This covers 14 crystals of space group R3m. For each one the table gives maximum zone-centre phonon frequency without LO shift, elastic constant C33, elastic constant C11 and elastic constant C13, calculated with PET-OMAD-S+D3(BJ) in UPET 0.3.1.

```
crystal	max. phonon at Γ, no LO shift (cm⁻¹)	C33 (GPa)	C11 (GPa)	C13 (GPa)
ScSbSe3	271.5	79	74.0	30.0
Mg5TeS4	395.1	84	79.4	37.8
Zn4CdTe2Se3	240.9	108	87.7	37.8
In7Sb2As5	225.7	99	88.7	34.9
ScAsTe2Se	265.9	105	96.3	47.6
Zn2PBr	371.3	55	106.8	14.6
Al4In3As4P3	390.8	134	120.3	41.4
Al4InP5	474.6	156	142.6	48.5
Al5AsP4	472.9	157	148.0	47.5
GaAlP2	447.5	164	153.5	47.1
ZnGeN2	779.4	323	291.6	90.2
AlInO3	654.6	325	303.2	132.6
AlBAsN	869.8	334	305.5	69.0
Sc2GaIn2N5	639.1	367	360.7	112.3
```

If you sort by elastic constant C11, the elastic constant C33 mostly rises along with it. A higher elastic constant C11 tends to mean a higher elastic constant C33. Compare Zn2PBr with Zn4CdTe2Se3. Zn2PBr has a higher elastic constant C11 (106.8 GPa against 87.7 GPa). Its elastic constant C33, though, is lower: 55 GPa against 108 GPa. Group the crystals by whether they contain nitrogen. The 3 that do have a mean elastic constant C11 of 319.3 GPa. The others come to 127.3 GPa.